Computed work function and surface energy across films that contain antimony

For 10 films that contain antimony, the work function and surface energy were calculated with PBE using VASP, and the results are given below.

```
crystal,crystal structure,film,work function (eV),surface energy (J/m²)
RuSb2(100),Pnnm,15.0 Å,4.54,1.60
NiSb2(001),Pnnm,9.7 Å,4.57,0.83
LaSbTe(100),P4/nmm,11.1 Å,4.36,0.78
La2Sb(100),I4/mmm,9.3 Å,2.82,0.78
PtSb2(10-10),P-3m1,3.5 Å,4.75,0.59
NiAuSb2(11-20),P-3m1,4.2 Å,4.09,0.52
Cu3SbSe4(100),I-42m,11.5 Å,4.96,0.47
Ga2BiSb(110),I-42d,6.7 Å,4.36,0.39
HfZnSb2(11-20),R3m,6.8 Å,4.65,0.37
GaInSb2(010),Cm,5.8 Å,4.36,0.16
```

Sorting by surface energy gives no clear order in work function. The largest work function in the table belongs to Cu3SbSe4(100) (4.96 eV), the smallest to La2Sb(100) (2.82 eV).